Comparison of crystals that contain lanthanum by elastic constant C12, lattice thermal conductivity at 300 K, Grüneisen parameter and entropy at 298 K

Listed are 9 crystals that contain lanthanum together with their elastic constant C12, lattice thermal conductivity at 300 K, Grüneisen parameter and entropy at 298 K. The numbers come from calculations with PBEsol, run in Quantum ESPRESSO 7.5.

```
crystal          C12 (GPa)  lattice thermal conductivity at 300 K (W/(m K))  Grüneisen parameter at 300 K  entropy at 298 K (J/(K·mol of atoms))
RbLaSe2 (R-3m)        20.5                                                2                           1.4                                  44.27
RbLaS2 (R-3m)         25.2                                                3                           1.3                                  37.78
RbLaO2 (R-3m)         56.8                                                4                           1.5                                  31.51
KLaO2 (R-3m)          59.2                                                5                           1.4                                  28.69
La2S3 (P-3m1)         65.1                                                3                           1.3                                  34.63
LaCuO2 (R-3m)         72.0                                               14                           0.4                                  27.51
La2SeO2 (P-3m1)       75.1                                               11                           1.6                                  28.75
LaOF (R-3m)           88.3                                                7                           1.9                                  24.71
LaScO3 (P-6m2)       104.1                                               10                           1.5                                  22.79
```

The entropy at 298 K mostly runs against the elastic constant C12. Crystals whose elastic constant C12 is higher generally show a lower entropy at 298 K. There are exceptions, La2S3 among them. Its elastic constant C12 (65.1 GPa) is higher than that of RbLaO2 (56.8 GPa), while its entropy at 298 K (34.63 J/(K·mol of atoms)) is higher than that of RbLaO2 (31.51 J/(K·mol of atoms)).